This table lists the minimum optical phonon frequency, elastic constant C11, formation energy and maximum zone-centre phonon frequency without LO shift of 11 crystals of four elements. All values were calculated with PET-OMat-S in UPET.

```
crystal,min. optical phonon at Γ (cm⁻¹),C11 (GPa),formation energy (eV/atom),"max. phonon at Γ, no LO shift (cm⁻¹)"
Zr2HfCN2 (P-3m1),101,426.91,-1.57,589.3
TiVMnCo (P4mm),153,316.67,-0.30,348.3
Al2Ga2InN5 (R3m),72,307.40,-0.71,786.3
Si4SnPbC4 (P3m1),19,257.32,0.29,835.8
Ti2TaAl11Ni2 (P4mm),64,198.83,-0.33,362.8
Al2InP2N (I-4m2),81,164.29,-0.48,471.6
NiCu4AgSn2 (R3m),25,153.90,0.04,192.7
MnZnCo4S8 (F-43m),134,122.38,-0.49,385.4
Li2TiCoAs2 (P-4m2),95,101.97,-0.66,345.9
Zn6TeSe4S (P3m1),30,95.30,-0.66,298.5
Zn2PbAsP (P4mm),38,83.47,-0.04,215.6
```

Of the crystals listed, Zr2HfCN2 has the highest elastic constant C11 (426.91 GPa) and Zn2PbAsP the lowest (83.47 GPa). Across the table, a higher maximum zone-centre phonon frequency without LO shift tends to go with a higher elastic constant C11. Compare Al2InP2N with TiVMnCo. Although Al2InP2N has the higher maximum zone-centre phonon frequency without LO shift (471.6 cm⁻¹, against 348.3 cm⁻¹), its elastic constant C11 of 164.29 GPa is lower than the 316.67 GPa of TiVMnCo. Whether all of these crystals can be made is not something these calculations show. A few of them exist only on paper.